### Calculated minimum optical phonon frequency, elastic constant C33 and lattice parameter a of crystals of space group P-42m

The table below lists the calculated minimum optical phonon frequency, elastic constant C33 and lattice parameter a of 12 crystals of space group P-42m. All values were obtained with SevenNet-l3i5 in SevenNet 0.13.0.

```
crystal,min. optical phonon at Γ (cm⁻¹),C33 (GPa),a (Å)
Zr2HfGeSe8,64.6,111.34,6.582
Zr2HfGeS8,63.4,126.81,6.258
ZrHf2TiS8,54.2,157.19,6.245
Si6SnC,90.4,119.18,5.428
HfNb3O8,56.4,207.33,5.073
Ga2InSbN4,110.5,203.15,4.811
YAlGa2N4,147.4,194.54,4.763
YAl2GaN4,146.7,208.34,4.643
ScAlGa2N4,171.6,210.50,4.627
AlGa2AsN4,125.1,205.35,4.606
Al2GaAsN4,114.9,193.22,4.574
ScAl2GaN4,181.7,218.59,4.546
```

- When the crystals are compared pairwise, the one with the higher minimum optical phonon frequency mostly has the smaller lattice parameter a.
- Not every pair follows the rule. For YAlGa2N4 the minimum optical phonon frequency is 147.4 cm⁻¹ and for Al2GaAsN4 it is 114.9 cm⁻¹, yet the lattice parameter a of YAlGa2N4 (4.763 Å) is larger than that of Al2GaAsN4 (4.574 Å).
- The same kind of deviation is seen between Zr2HfGeSe8 and ZrHf2TiS8. The minimum optical phonon frequency of Zr2HfGeSe8 is higher than that of ZrHf2TiS8 (64.6 cm⁻¹ and 54.2 cm⁻¹), and yet the lattice parameter a of Zr2HfGeSe8 is larger, at 6.582 Å against 6.245 Å.
- Among these crystals, ScAl2GaN4 has the highest minimum optical phonon frequency (181.7 cm⁻¹), while ZrHf2TiS8 has the lowest (54.2 cm⁻¹).
- Crystals that contain gallium, of which there are 7, show a mean minimum optical phonon frequency of 142.6 cm⁻¹, while the other crystals average 65.8 cm⁻¹.